### Calculated effective hole mass and band gap of crystals that contain bismuth

We consider 6 crystals that contain bismuth. Their effective hole mass and band gap were calculated at the LDA level with FLEUR MaX-R8.1 and are listed in the table. The geometries were taken from a preceding relaxation with PBEsol. The mean atomic mass in the table is not a result of the calculations but follows directly from the formula.

```
crystal       structure  hole mass (mₑ)  band gap (eV)  mean atomic mass (u)
Na2NbBiO6            R3           3.469          1.168                 44.39
NaLi5Bi2           P3m1           0.195          0.535                 59.46
Ca3BiN            Pm-3m           0.101          0.303                 68.64
BaLiBi            P-6m2           0.075          0.319                117.75
BaLiBi         P6_3/mmc           0.112          0.433                117.75
ZrCoBi     half-Heusler           1.181          1.009                119.71
```

- The values of the band gap span a range between Ca3BiN, at 0.303 eV, and Na2NbBiO6, at 1.168 eV.
- In general, the band gap is larger where the effective hole mass is larger, with some exceptions.
- An example that departs from the trend is Ca3BiN. Its effective hole mass of 0.101 mₑ lies above the 0.075 mₑ of BaLiBi (P-6m2), yet its band gap is smaller: 0.303 eV against 0.319 eV.
- Averaged over the 3 crystals that contain lithium, the band gap is 0.429 eV. For the remaining crystals, the average is 0.827 eV.

With LDA, calculated band gaps usually fall below the measured values.